# Results for crystals of space group P-4m2: elastic constant C13, elastic constant C11 and density

The elastic constant C13, elastic constant C11 and density of 11 crystals of space group P-4m2 were computed in the unnamed plane-wave code at the PBE level and are listed here. With PBE, volumes come out slightly large and densities slightly low compared with measurement.

```
crystal	C13 (GPa)	C11 (GPa)	density (g/cm³)
Sc2Ni3Ru3C2	137.1	356.53	7.82
CdHgS2	45.6	80.06	5.92
In6BiSb5	27.4	63.34	5.62
GaInSb2	29.5	72.95	5.35
YGaN2	107.5	210.16	5.18
In2SbP	34.8	82.41	5.09
MgZn2CdTe4	31.3	64.64	4.99
InBAsP	55.7	132.82	4.96
TiAl2GaSb4	36.9	76.12	4.47
GaAlAs2	45.3	125.32	4.34
B2PN	108.0	496.48	3.15
```

At 7.82 g/cm³, the density of Sc2Ni3Ru3C2 is the highest in the set, and at 3.15 g/cm³, that of B2PN is the lowest. The elastic constant C11 and the density vary here without an evident connection. Of the crystals listed, 3 contain phosphorus. Their mean density is 4.40 g/cm³, while that of the others is 5.46 g/cm³.